**Crystals of two elements: volume per atom, Fermi velocity and density of states near the Fermi level**

Below are volume per atom, Fermi velocity and density of states near the Fermi level of 6 crystals of two elements. All values were calculated with PBE+D3 using VASP.

| crystal | volume per atom (Å³) | mean Fermi velocity (×10⁵ m/s) | DOS within 0.2 eV of the Fermi level (states/eV per atom) |
|---|---|---|---|
| Al2Cu (antifluorite) | 15.6 | 11.504 | 0.280 |
| NaAs (P4/mmm) | 19.5 | 11.105 | 0.293 |
| In2Au (antifluorite) | 23.9 | 11.588 | 0.347 |
| LaAg (CsCl type) | 27.3 | 4.454 | 1.100 |
| NaPb (P4/mmm) | 27.6 | 10.561 | 0.460 |
| LaHg (CsCl type) | 28.7 | 3.385 | 1.408 |

The volume per atom is largest for LaHg at 28.7 Å³ and smallest for Al2Cu at 15.6 Å³. The density of states near the Fermi level and the volume per atom tend to increase together across the table. Compare LaAg with NaPb: density of states near the Fermi level 1.100 states/eV per atom and 0.460 states/eV per atom, volume per atom 27.3 Å³ and 27.6 Å³. Here the higher density of states near the Fermi level comes with the smaller volume per atom.